This table collects mean nearest-neighbour distance and surface energy for 12 films with (11-20) faces that contain platinum, each calculated with PET-OMAD-S in UPET 0.3.1.

```
crystal            crystal structure    film  mean nearest-neighbour distance (Å)  surface energy (J/m²)
PtRh(11-20)                     R-3m   8.2 Å                                 2.61                   2.42
CuPt(11-20)                     R-3m   9.6 Å                                 2.57                   2.13
PdPt(11-20)                     R-3m   5.5 Å                                 2.64                   2.11
CoPtO2(11-20)                   R-3m   8.4 Å                                 1.88                   1.92
SrPt2Si(11-20)                P6_222   7.2 Å                                 2.48                   1.45
Al4CuPt(11-20)                  R-3m   4.1 Å                                 2.44                   1.43
Al3CuPt(11-20)                  P3m1   8.5 Å                                 2.48                   1.30
Lu2Pt2BiSb(11-20)                R3m   6.9 Å                                 2.74                   1.16
PdPtSnSb(11-20)                 P3m1   8.2 Å                                 2.65                   1.02
AuPtSn2(11-20)                 P-3m1   4.3 Å                                 2.67                   0.79
AgPtBi2(11-20)                 P-3m1   8.9 Å                                 2.75                   0.72
Pd2PtBi3(11-20)                 R-3c  11.2 Å                                 2.78                   0.66
```

As a rule, the entries with a larger mean nearest-neighbour distance are those with a lower surface energy. PtRh(11-20) and Al4CuPt(11-20) go against this: PtRh(11-20) has the larger mean nearest-neighbour distance of the two (2.61 Å against 2.44 Å), yet its surface energy is higher, 2.42 J/m² against 1.43 J/m². The tendency also fails for PdPt(11-20) and Al3CuPt(11-20). Although PdPt(11-20) has the larger mean nearest-neighbour distance of the two (2.64 Å versus 2.48 Å), its surface energy is higher: 2.11 J/m² against 1.30 J/m². Similar mean nearest-neighbour distances (2.64 Å for PdPt(11-20), 2.67 Å for AuPtSn2(11-20)) do not bring similar surface energies here: 2.11 J/m² against 0.79 J/m². The highest surface energy in the table belongs to PtRh(11-20), at 2.42 J/m², and the lowest to Pd2PtBi3(11-20), at 0.66 J/m². For the 3 entries that contain bismuth, the mean surface energy comes to 0.85 J/m², while the rest come to 1.62 J/m².